Calculated defect formation energy, outward shift of the neighbours and maximum shift of a host atom of point defects in crystals that contain carbon

We ran SevenNet-0 calculations in SevenNet on 15 point defects in crystals that contain carbon and collected their defect formation energy, outward shift of the neighbours and maximum shift of a host atom in the table below.

```
crystal   crystal structure                                                                                        defect  defect formation energy (eV)  mean outward shift of neighbours (Å)  max. shift of a host atom (Å)
Si4SnC5                P3m1                                                    Si vacancy (site 1 of 4), cell of 29 atoms                          8.17                                 0.224                           0.23
NbC             zinc blende                                                                  Nb vacancy, cell of 31 atoms                          5.00                                 0.322                           0.32
ScAl3C3            P6_3/mmc                                                    Al vacancy (3-fold site), cell of 41 atoms                          4.97                                 0.072                           0.11
Ti3W3C5                  Cm                                                    Ti vacancy (site 1 of 2), cell of 32 atoms                          4.96                                 0.048                           0.07
Hf4Al2CN              P-3m1                                                                   N vacancy, cell of 31 atoms                          3.87                                 0.051                           0.08
HfNbCN                 P3m1                                                                  Nb vacancy, cell of 35 atoms                          3.15                                 0.099                           0.12
W5Mo2C7                  Cm                                                     W vacancy (site 4 of 5), cell of 41 atoms                          2.50                                 0.049                           0.14
Zr3CN2                P-3m1                                                                   C vacancy, cell of 23 atoms                          1.93                                 0.059                           0.06
ZrTaC2               P4/mmm  C vacancy (next to 2 Ta and 4 Zr), −1.6% biaxial strain in the (001) plane, cell of 31 atoms                          0.88                                 0.055                           0.14
Ta3WC2                 P3m1                                            C vacancy (next to 3 Ta and 3 W), cell of 23 atoms                          0.88                                -0.017                           0.04
TiSiC2                 P3m1                                             Ti-on-Si antisite (site 1 of 2), cell of 32 atoms                          0.35                                 0.101                           0.11
SiGe4C5                  Cm                                                     C vacancy (site 2 of 5), cell of 29 atoms                          0.27                                -0.138                           0.21
GeC7                  P-43m                                            C vacancy (next to 3 C and 1 Ge), cell of 31 atoms                          0.06                                -0.092                           0.69
CrMoC2             P6_3/mmc                                                           Mo-on-Cr antisite, cell of 32 atoms                         -0.33                                 0.035                           0.12
Ti4C3N                Pm-3m                                                             N-on-C antisite, cell of 32 atoms                         -1.89                                 0.023                           0.03
```

Of all the entries, the Nb vacancy in NbC has the largest outward shift of the neighbours, at 0.322 Å, and the C vacancy in SiGe4C5 has the smallest, at -0.138 Å. There is a rough trend in the table: a larger outward shift of the neighbours mostly comes with a higher defect formation energy. Take the Ti-on-Si antisite in TiSiC2 (outward shift of the neighbours 0.101 Å, defect formation energy 0.35 eV) and the Ti vacancy in Ti3W3C5 (outward shift of the neighbours 0.048 Å, defect formation energy 4.96 eV). The first has the larger outward shift of the neighbours, but its defect formation energy is lower, which goes against the trend.

We treat the defects as neutral, and the defect energies are given for exchange of atoms with the pure elements.